Calculated outward shift of the neighbours and maximum shift of a host atom for arsenic vacancies

What follows is a table of 14 arsenic vacancies. The outward shift of the neighbours and maximum shift of a host atom in it were calculated at the PBE level with GPAW.

| crystal | crystal structure | defect | mean outward shift of neighbours (Å) | max. shift of a host atom (Å) |
|---|---|---|---|---|
| Li2Mg3As2S | P4/mmm | As vacancy, cell of 31 atoms | 0.174 | 0.421 |
| Be2SiGeAs4 | I-4 | As vacancy, cell of 31 atoms | 0.061 | 0.432 |
| Li3As | P6/mmm | As vacancy, cell of 31 atoms | 0.043 | 0.065 |
| Ga5In2As7 | Cm | As vacancy (site 7 of 7), cell of 27 atoms | −0.019 | 0.539 |
| Al3Ga3SbAs5 | Cm | As vacancy (site 2 of 5), cell of 23 atoms | −0.066 | 0.580 |
| AlInAs2 | P-4m2 | As vacancy, +2% biaxial strain in the (001) plane, cell of 31 atoms | −0.072 | 0.549 |
| MgCuAs | P4/nmm | As vacancy, cell of 23 atoms | −0.079 | 0.131 |
| AlGa5As6 | C222 | As vacancy (next to 4 Ga), cell of 23 atoms | −0.098 | 0.510 |
| NaMnAs | P4/nmm | As vacancy, cell of 23 atoms | −0.128 | 0.138 |
| In2AsP | R3m | As vacancy (site 1 of 2), cell of 31 atoms | −0.176 | 0.214 |
| AlIn3As4 | Pmm2 | As vacancy (next to 1 Al and 3 In), cell of 31 atoms | −0.205 | 0.497 |
| Ga5SbAs4 | Cm | As vacancy (site 4 of 4), cell of 29 atoms | −0.220 | 0.893 |
| Al2Ga3As5 | Imm2 | As vacancy (site 1 of 3), cell of 29 atoms | −0.222 | 0.509 |
| Ge3As4 | P-43m | As vacancy, cell of 27 atoms | −0.293 | 0.299 |

If you compare the outward shift of the neighbours column with the maximum shift of a host atom column, there is no clear pattern between them in this set. If you sort by outward shift of the neighbours, the As vacancy in Li2Mg3As2S comes out on top with 0.174 Å and the As vacancy in Ge3As4 at the bottom with −0.293 Å.